### On the formation energy and density of crystals of space group Cm that contain nitrogen

Calculations with PBE in SIESTA 5.4.2 yield the formation energy and density for 15 crystals of space group Cm that contain nitrogen. These values make up the table.

| crystal | formation energy (eV/atom) | density (g/cm³) |
|---|---|---|
| Al5In3Sb4P2N2 | -0.1666 | 4.60 |
| AlIn5N6 | -0.2536 | 6.15 |
| ZrTaNb5N7 | -1.2961 | 8.92 |
| ZrHf2Ti2N5 | -1.8927 | 9.15 |
| Al3Ga3P5N | -0.4758 | 3.27 |
| ScGa2In3N6 | -0.4636 | 5.82 |
| AlGa5N6 | -0.7468 | 5.45 |
| ZrHf5Ga2N2 | -1.1024 | 11.40 |
| AlGa2N3 | -0.9027 | 5.02 |
| Zr2Hf2CN3 | -1.7447 | 10.06 |
| YScIn2N4 | -0.9130 | 6.57 |
| TiTaNb5N7 | -1.2946 | 8.75 |
| HfTaNb5N7 | -1.2953 | 9.88 |
| Al2B2PN3 | -0.7294 | 2.67 |
| Zr3HfC2N2 | -1.5205 | 8.34 |

The density is highest for ZrHf5Ga2N2 (11.40 g/cm³). It is lowest for Al2B2PN3 (2.67 g/cm³). The density and the formation energy broadly run in opposite directions. ZrHf5Ga2N2 and Zr3HfC2N2 form an exception. The density of ZrHf5Ga2N2 (11.40 g/cm³) is higher than that of Zr3HfC2N2 (8.34 g/cm³). Even so, the formation energy of ZrHf5Ga2N2 (-1.1024 eV/atom) is higher than that of Zr3HfC2N2 (-1.5205 eV/atom). The series TiTaNb5N7 8.75 g/cm³, ZrTaNb5N7 8.92 g/cm³, HfTaNb5N7 9.88 g/cm³ replaces one element by its heavier homologues. Each replacement raises the density.

With PBE, volumes tend to come out slightly too large. Densities accordingly come out slightly too low.